Calculated lattice thermal conductivity at 300 K and Poisson's ratio of crystals of space group R3m that contain sulfur

In the table, 12 crystals of space group R3m that contain sulfur are listed together with their lattice thermal conductivity at 300 K and Poisson's ratio, obtained from PBEsol calculations performed in the unnamed plane-wave code.

```
crystal     lattice thermal conductivity at 300 K (W/(m K))  Poisson's ratio
Al4CdAs4S                                              16.3           0.2883
CuGeAsS                                                17.7           0.3012
Zn5Te2Se2S                                              8.6           0.3015
Zn5TeSeS3                                               9.1           0.3056
Zn5Cd2Te6S                                              1.8           0.3209
Zn3CdSeS3                                              11.6           0.3279
Zn5Cd2S7                                                9.3           0.3300
Mg2Cd2TeS3                                              4.1           0.3578
Cd5Te2Se2S                                              3.7           0.3611
Cd5Se4S                                                 6.8           0.3655
Cd5TeSeS3                                               3.4           0.3682
Hg5Se4S                                                 0.9           0.3753
```

The Poisson's ratios roughly run against the lattice thermal conductivities at 300 K, with the lower Poisson's ratios found mostly among the crystals of higher lattice thermal conductivity at 300 K. A counterexample is Cd5Se4S, whose lattice thermal conductivity at 300 K (6.8 W/(m K)) is higher than that of Zn5Cd2Te6S (1.8 W/(m K)) but whose Poisson's ratio (0.3655) is higher than the value for Zn5Cd2Te6S (0.3209). Similarly, the results for Zn3CdSeS3 and Zn5Te2Se2S do not fit the tendency. With 11.6 W/(m K) and 8.6 W/(m K), respectively, the lattice thermal conductivity at 300 K is higher for Zn3CdSeS3, but the Poisson's ratio of Zn3CdSeS3, 0.3279, is higher than that of Zn5Te2Se2S, 0.3015. The mean Poisson's ratio is 0.3172 among the 5 crystals that contain zinc and 0.3453 among those that do not.